The density, volume per atom and maximum zone-centre phonon frequency without LO shift of crystals that contain arsenic, as calculated

The table lists density, volume per atom and maximum zone-centre phonon frequency without LO shift for 13 crystals that contain arsenic. I calculated every value with PBE+D3(BJ), running VASP. Whether all of these crystals can be made is not something these calculations tell us. Some are known only on paper.

```
crystal              density (g/cm³)  volume per atom (Å³)  max. phonon at Γ, no LO shift (cm⁻¹)
Mg2AsCl (R3m)                   2.59                  25.5                                 331.2
Al2AsP (P-4m2)                  3.09                  21.5                                 421.1
B4As2PN (Pmm2)                  3.35                  14.8                                1108.0
Al2SbAs (R3m)                   4.02                  25.9                                 361.1
TiAsCl (P3m1)                   4.29                  20.4                                 319.7
Zn2AsI (P3m1)                   5.10                  27.1                                 260.2
Sb2AsBr2Cl (Pmn2_1)             5.15                  27.6                                 218.6
BAs (zinc blende)               5.24                  13.6                                 697.4
GaAs (zinc blende)              5.24                  22.9                                 263.5
GaInAs2 (P-4m2)                 5.41                  25.7                                 239.4
In2SbAs (P3m1)                  5.57                  31.8                                 202.7
GaAs (NiAs type)                6.32                  19.0                                 161.9
ZnHgAsI (P3m1)                  6.63                  29.3                                 232.6
```

B4As2PN has the highest maximum zone-centre phonon frequency without LO shift in the table, at 1108.0 cm⁻¹, and GaAs (NiAs type) the lowest, at 161.9 cm⁻¹. Broadly speaking, a crystal with a higher density has a lower maximum zone-centre phonon frequency without LO shift, but the pattern is not strict. BAs and TiAsCl go the other way. The density is 5.24 g/cm³ for BAs and 4.29 g/cm³ for TiAsCl, so higher for BAs, but the maximum zone-centre phonon frequency without LO shift of BAs is higher, 697.4 cm⁻¹ against 319.7 cm⁻¹.